For 8 point defects in crystals that contain sulfur, we collect here the gap between filled and empty levels, maximum shift of a host atom and outward shift of the neighbours as calculated with PBEsol using the unnamed code.

```
crystal     crystal structure                                                                defect  gap between filled and empty levels (eV)  max. shift of a host atom (Å)  mean outward shift of neighbours (Å)
SiS2                    I-42d                                    S-on-Si antisite, cell of 24 atoms                                      0.88                          0.493                                  0.11
CdSO4                  Pmn2_1                                    S-on-Cd antisite, cell of 24 atoms                                      0.38                          0.259                                 −0.03
Sn3Se5S                     –                     Se vacancy (site 2 of 5), sheet, cell of 26 atoms                                      0.05                          0.254                                  0.21
In2Cu2SeS3                 C2                      Se-on-S antisite (site 2 of 2), cell of 32 atoms                                      0.04                          0.167                                  0.10
SnPb6Se6S                 R3m                            Pb vacancy (site 3 of 6), cell of 41 atoms                                      0.00                          0.134                                  0.05
CsLaS2                   R-3m  Cs vacancy, +2% biaxial strain in the (0001) plane, cell of 27 atoms                                      0.00                          0.105                                  0.07
Zn6Se5S                  P3m1                            Zn vacancy (site 3 of 6), cell of 47 atoms                                      0.00                          0.102                                 −0.10
PbS                 rock salt                                          Pb vacancy, cell of 31 atoms                                      0.00                          0.074                                  0.06
```

Splitting the table helps here: the 4 crystals that contain selenium average 0.02 eV in gap between filled and empty levels, the remaining ones 0.32 eV. Broadly, crystals with a larger maximum shift of a host atom also tend to have a larger gap between filled and empty levels.